Calculated net spin moments per atom, crystals that contain manganese

Calculations with PBE in CP2K gave the net spin moments per atom of 12 crystals that contain manganese, which are listed in the table. The structures used here had first been relaxed with PBEsol. Mean atomic masses were taken from the formulas, not from the calculations.

```
crystal	structure	mean atomic mass (u)	net moment per atom (μB)
MnFePd2	Pmmm	80.91	0.00
MnNi2Ge	Heusler	61.24	0.98
MnZnTe2	Pmmm	93.88	0.00
Mn3FeSi4	R3	41.62	0.37
Na3MnPCO7	P2_1/m	21.45	0.38
Sr2MnSiO6	P-3m1	35.43	0.30
HfMn6Ga6	P6/mmm	71.27	0.67
MnFe3	P4/mmm	55.62	1.86
Mn3Sn	P6_3/mmc	70.88	1.30
MnNi	P4/mmm	56.82	0.00
Mn2ZnTe3	P-3m1	93.01	1.38
MnSeO4	Cmcm	32.98	0.83
```

Across these crystals, the net spin moment per atom and the mean atomic mass varied without any clear relation to each other.